### Data on crystals that contain indium: formation energy and effective hole mass

Calculations with PBE in VASP gave the formation energy and effective hole mass listed here for 12 crystals that contain indium.

| crystal | formation energy (eV/atom) | hole mass (mₑ) |
|---|---|---|
| Al5In2As5P2 (R3m) | −0.416 | 0.203 |
| LuGa2InO6 (R3) | −2.157 | 1.971 |
| InP (R-3m) | −0.133 | 0.103 |
| In4Tl4I3Br4Cl (I4mm) | −0.740 | 0.409 |
| Zn2In2CdO6 (R3m) | −1.358 | 1.154 |
| AlInBN3 (P3m1) | −0.317 | 0.570 |
| Al3InCd2O8 (R-3m) | −2.174 | 1.775 |
| Sc8AlInN10 (R-3m) | −1.572 | 0.577 |
| Y4AlInN6 (Pmmm) | −1.161 | 0.424 |
| Al8GaInP10 (Pm) | −0.558 | 0.372 |
| Ga3InN4 (R3m) | −0.264 | 0.260 |
| In2TeS (Fdd2) | −0.374 | 0.529 |

InP has the highest formation energy, −0.133 eV/atom, while Al3InCd2O8 has the lowest, −2.174 eV/atom. Where the effective hole mass is larger, the formation energy is mostly lower.

The tendency does not hold for AlInBN3 and In4Tl4I3Br4Cl. Although the effective hole mass of AlInBN3, 0.570 mₑ, is larger than that of In4Tl4I3Br4Cl, 0.409 mₑ, its formation energy of −0.317 eV/atom is higher than the −0.740 eV/atom of In4Tl4I3Br4Cl. At nearly equal effective hole mass, 0.570 mₑ for AlInBN3 and 0.577 mₑ for Sc8AlInN10, the two crystals differ clearly in formation energy, with −0.317 eV/atom and −1.572 eV/atom. Of the crystals, 3 contain oxygen. Their mean formation energy is −1.896 eV/atom, compared with −0.615 eV/atom for the remainder.